## Comparison of point defects in crystals that contain molybdenum by defect formation energy, maximum shift of a host atom and maximum atomic spin moment

The defect formation energy, maximum shift of a host atom and maximum atomic spin moment of 7 point defects in crystals that contain molybdenum follow, all computed in VASP with rev-vdW-DF2.

```
crystal	crystal structure	defect	defect formation energy (eV)	max. shift of a host atom (Å)	max. spin moment of an atom (μB)
Mo2TeSe2S	P3m1	Mo-on-S antisite, cell of 24 atoms	5.251	0.118	1.6
VMoSe2S2	P-6m2	Se-on-Mo antisite, cell of 24 atoms	5.117	0.198	0.6
WMoTe2Se2	P3m1	Mo-on-Te antisite (next to 3 Mo), cell of 24 atoms	4.260	0.108	1.2
MoTeS	P-3m1	Mo-on-Te antisite, +3% biaxial strain in the (0001) plane, cell of 24 atoms	4.197	0.095	1.3
MoTeSe	P6_3mc	Mo-on-Te antisite, cell of 24 atoms	4.167	0.129	1.1
Mo2TeS3	P3m1	Mo-on-Te antisite, cell of 24 atoms	3.506	0.081	1.3
VMoTe4	P-6m2	V interstitial, cell of 25 atoms	0.381	0.326	0.8
```

The maximum shift of a host atom ranges from 0.081 Å for the Mo-on-Te antisite in Mo2TeS3 to 0.326 Å for the V interstitial in VMoTe4. A larger maximum atomic spin moment mostly comes with a smaller maximum shift of a host atom. Compare the Mo-on-S antisite in Mo2TeSe2S with the Mo-on-Te antisite in MoTeS: the maximum atomic spin moment of the Mo-on-S antisite in Mo2TeSe2S is larger at 1.6 μB (against 1.3 μB), but its maximum shift of a host atom of 0.118 Å is larger than the 0.095 Å of the Mo-on-Te antisite in MoTeS. The defect energies use the pure elements as the source and sink of atoms. The defects themselves are neutral.